Calculated Fermi velocity and net spin moment per atom of crystals that contain iron

Listed below are the Fermi velocity and net spin moment per atom of 15 crystals that contain iron, as calculated with LDA in FLEUR MaX-R8.1. These calculations start from structures that had already been relaxed with rev-vdW-DF2.

| crystal | structure | mean Fermi velocity (×10⁵ m/s) | net moment per atom (μB) |
|---|---|---|---|
| FeSe | zinc blende | 3.4 | 0.000 |
| FeTe | NiAs type | 3.1 | 0.762 |
| FeBPN | P-6m2 | 2.9 | 0.284 |
| FeSe | NiAs type | 2.6 | 0.907 |
| FeTe | P4/nmm | 2.6 | 0.940 |
| FeSe | rock salt | 2.4 | 1.397 |
| Fe2TeSe | P4mm | 2.4 | 0.793 |
| FeNiSe2 | P-4m2 | 2.4 | 0.292 |
| FeTe | rock salt | 2.1 | 1.253 |
| MnFeSe2 | P-4m2 | 2.1 | 0.653 |
| FeCl2 | R-3m | 1.4 | 1.333 |
| FeCl2 | P-3m1 | 1.4 | 1.333 |
| FeBr2 | CdI2 type | 1.1 | 1.333 |
| FeI2 | CdI2 type | 0.9 | 1.333 |
| FeI2 | P-3m1 | 0.9 | 1.331 |

Sorting by net spin moment per atom brings out a trend: the Fermi velocity is mostly lower where the net spin moment per atom is larger, even if not in every case. For FeSe (rock salt) and FeI2 (P-3m1) the tendency is reversed: net spin moment per atom 1.397 μB against 1.331 μB, Fermi velocity 2.4 ×10⁵ m/s against 0.9 ×10⁵ m/s, so FeSe (rock salt) has the larger net spin moment per atom but the higher Fermi velocity. With a net spin moment per atom of 0.940 μB against 0.653 μB for MnFeSe2, FeTe (P4/nmm) has the larger net spin moment per atom of the two. Here too the tendency fails, since the Fermi velocity of FeTe (P4/nmm) (2.6 ×10⁵ m/s) is higher than that of MnFeSe2 (2.1 ×10⁵ m/s). Averaged over the 6 crystals that contain selenium, the net spin moment per atom is 0.674 μB, against 1.100 μB for the rest. At the top end of the net spin moment per atom range stands FeSe (rock salt) with 1.397 μB. The bottom end is FeSe (zinc blende) with 0.000 μB.